Results for crystals of the Cu3Au type that contain palladium: minimum optical phonon frequency and lattice parameter a

The values in this table come from PET-OMAD-S calculations in UPET 0.3.1 and cover the minimum optical phonon frequency and lattice parameter a of 13 crystals of the Cu3Au type that contain palladium. The formula alone fixes the mean atomic mass, so this column is not a calculated result.

| crystal | min. optical phonon at Γ (cm⁻¹) | a (Å) | mean atomic mass (u) |
|---|---|---|---|
| Cd3Pd | 106.74 | 4.1639 | 110.91 |
| LaPd3 | 100.13 | 4.1289 | 114.54 |
| YPd3 | 126.47 | 4.0557 | 102.04 |
| Pd3Pb | 91.77 | 4.0396 | 131.62 |
| LuPd3 | 119.39 | 4.0232 | 123.56 |
| Pd3Sn | 114.04 | 3.9721 | 109.49 |
| InPd3 | 120.54 | 3.9696 | 108.52 |
| ScPd3 | 138.25 | 3.9463 | 91.05 |
| AuPd3 | 125.09 | 3.9255 | 129.06 |
| MgPd3 | 141.16 | 3.9057 | 85.89 |
| TiPd3 | 139.38 | 3.8670 | 91.78 |
| LiPd3 | 150.58 | 3.8137 | 81.55 |
| Cu3Pd | 147.24 | 3.6550 | 74.26 |

Pd3Pb marks the lower end of the minimum optical phonon frequency values with 91.77 cm⁻¹, and LiPd3 the upper end with 150.58 cm⁻¹. Ranking the crystals by mean atomic mass and by minimum optical phonon frequency gives broadly opposite orders, with a higher mean atomic mass usually meaning a lower minimum optical phonon frequency.

AuPd3 departs from this tendency: its mean atomic mass is higher than that of Cd3Pd (129.06 u against 110.91 u), yet its minimum optical phonon frequency is higher (125.09 cm⁻¹ against 106.74 cm⁻¹). Replacing one element by the next heavier one in its group lowers the minimum optical phonon frequency at each step: ScPd3 138.25 cm⁻¹, YPd3 126.47 cm⁻¹, LaPd3 100.13 cm⁻¹.